**Data on point defects in crystals that contain hafnium: defect formation energy and outward shift of the neighbours**

This table collects calculated defect formation energy and outward shift of the neighbours for 12 point defects in crystals that contain hafnium, obtained with rev-vdW-DF2 as implemented in VASP.

```
crystal     crystal structure                                                                                 defect  defect formation energy (eV)  mean outward shift of neighbours (Å)
HfTe2               CdI2 type                 Te vacancy, −2.4% biaxial strain in the (0001) plane, cell of 26 atoms                         1.688                                 0.252
ZrHfTe2Se2              P-3m1                                                           Se vacancy, cell of 23 atoms                         3.728                                 0.109
ZrHfSe4                 P-3m1  Se vacancy (next to 3 Zr), +1.5% biaxial strain in the (0001) plane, cell of 23 atoms                         3.462                                 0.078
Zr2HfSe3S3               P3m1                                              S vacancy (site 1 of 3), cell of 35 atoms                         4.377                                 0.077
ZrHfS4                  P-3m1                                             S vacancy (next to 3 Zr), cell of 23 atoms                         3.909                                 0.068
HfTeSe                   P3m1                                                           Hf vacancy, cell of 26 atoms                         4.552                                 0.035
Zr2HfTaSe8               P2/m                                   Se vacancy (next to 2 Hf and 1 Zr), cell of 23 atoms                         3.607                                 0.027
HfTiSe2S2                  Pm                             Se-on-S antisite (next to 2 Hf and 1 Ti), cell of 24 atoms                         0.561                                 0.025
ZrHf2Se3S3               P3m1                             Se-on-Hf antisite (next to 3 S and 3 Se), cell of 36 atoms                         5.053                                 0.023
Zr2HfS6                 P-3m1                                                    Hf-on-Zr antisite, cell of 36 atoms                        -0.054                                -0.019
Hf2Te2SeS                P3m1                                             Hf vacancy (3-fold site), cell of 23 atoms                         4.428                                -0.024
HfTaSe4                 P-3m1                                                           Ta vacancy, cell of 23 atoms                         3.045                                -0.047
```

Between defect formation energy and outward shift of the neighbours, the table shows no evident trend. Among these crystals, the largest outward shift of the neighbours belongs to the Te vacancy in HfTe2, at 0.252 Å, and the smallest to the Ta vacancy in HfTaSe4, at -0.047 Å.